Below you find the lattice parameter b and band gap of 7 crystals of space group Pnna. None of these values were measured. They were calculated with r2SCAN in the unnamed code.

```
crystal    b (Å)  band gap (eV)
GaCl2     9.6038           4.21
NbBiO4   11.7245           3.48
TaAsO4   11.7122           3.35
InCl2     9.9589           3.06
SbAsO4   11.6824           2.85
NbAsO4   11.7430           2.84
NbSbO4   11.8895           2.82
```

Now compare the lattice parameter b with the band gap. Crystals with a larger lattice parameter b mostly have a smaller band gap. This is a tendency, not a strict rule. Take NbBiO4 and InCl2 as a counterexample. Their lattice parameter b values are 11.7245 Å and 9.9589 Å. Their band gap values are 3.48 eV and 3.06 eV. So NbBiO4 has the larger lattice parameter b, but its band gap is larger. Take the 3 crystals that contain niobium. Their lattice parameter b averages 11.7857 Å. The other crystals average 10.7393 Å. Let us start with the lattice parameter b. NbSbO4 has the largest lattice parameter b in the table, at 11.8895 Å. GaCl2 has the smallest, at 9.6038 Å.